### The reflectance at 589 nm and exciton binding energy of crystals that contain oxygen

The table below collects the reflectance at 589 nm and exciton binding energy of 10 crystals that contain oxygen, all of them calculated with HSE06+BSE in VASP. The geometries on which these values rest were obtained earlier by relaxation with HSE06.

```
crystal    structure  reflectance at 589 nm (%)  binding energy of the lowest direct exciton (eV)
SiGe6O8        F-43m                      14.73                                              0.57
MgSiO3          Cmcm                       8.76                                              0.51
BaTiO3          P4mm                      18.02                                              0.41
Rb2KNb3O9       P3m1                      14.82                                              0.71
TeO2        P4_12_12                      18.59                                              0.47
AlCuO2      P6_3/mmc                      17.81                                              0.61
Mg5ZnO6        P-6m2                       8.21                                              0.81
LiNbO3          P4mm                      13.95                                              0.60
SiO2          P3_221                       5.27                                              1.22
NaNbO3          P4mm                      16.32                                              0.53
```

Of the crystals listed, TeO2 has the highest reflectance at 589 nm, 18.59 %, and SiO2 the lowest, at 5.27 %. The reflectance at 589 nm broadly moves against the exciton binding energy, so that crystals whose exciton binding energy is larger tend to have a reflectance at 589 nm that is lower. Compare AlCuO2 and MgSiO3. Although the exciton binding energy of AlCuO2 is larger (0.61 eV against 0.51 eV), its reflectance at 589 nm (17.81 %) is higher than the 8.76 % of MgSiO3. A mean reflectance at 589 nm of 9.59 % is found for the 3 crystals that contain silicon, and of 15.39 % for the rest.